This table gives the density and mean nearest-neighbour distance of 10 crystals of space group P6_3/mmc. The values are results of calculations with PBE+D3(BJ) in VASP 6.6.1. The mean atomic mass is not a result of the calculations. It follows directly from the formula.

```
crystal  mean atomic mass (u)  density (g/cm³)  mean nearest-neighbour distance (Å)
NbTe2                     116            7.740                                 2.78
NiTe2                     105            7.723                                 2.58
HfS2                       81            6.279                                 2.55
BiI                       168            6.064                                 3.17
CuSe                       71            6.023                                 2.36
CuBr                       72            5.609                                 2.38
SnC                        65            4.881                                 2.07
SnS2                       61            4.580                                 2.62
GeS2                       46            4.190                                 2.49
SiS2                       31            2.927                                 2.35
```

The mean nearest-neighbour distance reaches its maximum for BiI and its minimum for SnC. The two values are 3.17 Å and 2.07 Å. On the whole, the mean nearest-neighbour distance is larger where the mean atomic mass is higher. This is a tendency, not a law. Not every pair follows this. CuBr has a mean atomic mass of 72 u, and SnS2 one of 61 u. The mean nearest-neighbour distance of CuBr is smaller, however, at 2.38 Å compared with 2.62 Å. Another exception appears when CuSe is compared with GeS2. CuSe has a higher mean atomic mass (71 u against 46 u). Its mean nearest-neighbour distance is still smaller (2.36 Å against 2.49 Å).